## Crystals that contain sodium compared by volume per atom, formation energy and band gap

Below are calculated values of volume per atom, formation energy and band gap for 8 crystals that contain sodium. The calculations used r2SCAN+D4 in the unnamed code. The mean atomic mass is given for reference. It follows from the formula alone.

```
crystal    structure  mean atomic mass (u)  volume per atom (Å³)  formation energy (eV/atom)  band gap (eV)
BaNa2Si4        Ima2                 42.24                25.956                     -0.2235            1.3
Na2InAgO2       I4mm                 50.11                16.790                     -0.9309            0.0
Na3InO2         Pmmm                 35.96                16.885                     -1.0419            0.0
NaH3SeO5          Cc                 18.50                11.315                     -1.1396            4.6
Na3SI          Pm-3m                 45.59                29.155                     -1.3881            3.2
NaGaO2          P3m1                 31.18                13.028                     -1.7558            0.6
Na2SO4          Fddd                 20.29                12.322                     -2.0147            6.0
NaAlO2          R-3m                 20.49                 9.313                     -2.8226            6.0
```

Sorting by band gap roughly sorts by formation energy in the opposite direction. The match is not exact. BaNa2Si4 has a larger band gap than Na3InO2, at 1.3 eV against 0.0 eV. Yet its formation energy is higher, at -0.2235 eV/atom against -1.0419 eV/atom.